This table collects calculated density of states near the Fermi level and degree of spin polarisation near the Fermi level for 9 crystals of four elements. The calculations were carried out in Quantum ESPRESSO with PBEsol.

| crystal | structure | DOS within 0.2 eV of the Fermi level (states/eV per atom) | degree of spin polarisation (%) |
|---|---|---|---|
| Mn3In2Re3C2 | Pmmm | 0.8 | 1.89 |
| Fe2Sb2P3Cl3 | Pmm2 | 0.6 | 32.53 |
| HfCoCu2Se4 | I-42m | 0.4 | 96.41 |
| ZrTiCr2N4 | Pmm2 | 0.3 | 49.63 |
| MnFeNi3Pt3 | Pmm2 | 0.7 | 23.39 |
| MnFe2Ni2Pt3 | Pmmm | 0.8 | 38.23 |
| ZrCr3CN3 | P3m1 | 0.7 | 9.22 |
| KTiSeO | Pmm2 | 0.5 | 95.40 |
| SrMnAuAs2 | I-4m2 | 0.3 | 52.36 |

The data suggest that the density of states near the Fermi level tends to decrease as the degree of spin polarisation near the Fermi level increases, even if not every crystal follows this. MnFe2Ni2Pt3 and MnFeNi3Pt3 are a case where the tendency fails, since MnFe2Ni2Pt3 has the higher degree of spin polarisation near the Fermi level (38.23 % compared with 23.39 %) but a density of states near the Fermi level that is higher (0.8 states/eV per atom compared with 0.7 states/eV per atom). Averaged over the 3 crystals that contain iron, the density of states near the Fermi level is 0.7 states/eV per atom, compared with 0.5 states/eV per atom for the rest.